Using the unnamed code with PBE+D3(BJ), we computed the density, maximum zone-centre phonon frequency without LO shift, minimum optical phonon frequency and lattice parameter a of 9 crystals of space group P4/nmm that contain sulfur, and the table reports the results.

| crystal | density (g/cm³) | max. phonon at Γ, no LO shift (cm⁻¹) | min. optical phonon at Γ (cm⁻¹) | a (Å) |
|---|---|---|---|---|
| MnS | 4.49 | 431.43 | 173.37 | 3.4987 |
| FeS | 4.72 | 417.05 | 254.96 | 3.5664 |
| NiS | 4.83 | 331.32 | 112.24 | 3.7293 |
| CuS | 4.87 | 305.00 | 130.31 | 3.7064 |
| CoS | 5.01 | 370.03 | 194.57 | 3.5829 |
| CaBiS2F | 5.21 | 386.16 | 30.48 | 3.9253 |
| BaBiS2F | 5.84 | 360.76 | -95.65 | 4.1343 |
| YBiS2O | 5.96 | 515.27 | 29.96 | 3.8960 |
| PbSO | 8.13 | 494.50 | -131.23 | 3.7290 |

The values of the lattice parameter a span a range between MnS, at 3.4987 Å, and BaBiS2F, at 4.1343 Å. In general, the lattice parameter a is smaller where the minimum optical phonon frequency is higher, with some exceptions. Compared with PbSO, CaBiS2F has a higher minimum optical phonon frequency (30.48 cm⁻¹ versus -131.23 cm⁻¹) but a lattice parameter a that is larger (3.9253 Å versus 3.7290 Å), contrary to the general tendency. Taking only the 3 crystals that contain bismuth, the mean lattice parameter a comes to 3.9852 Å. Over all other entries it is 3.6355 Å. Where a phonon frequency in the table is negative, it should be read as an imaginary frequency. This means that the structure is not stable in the form considered.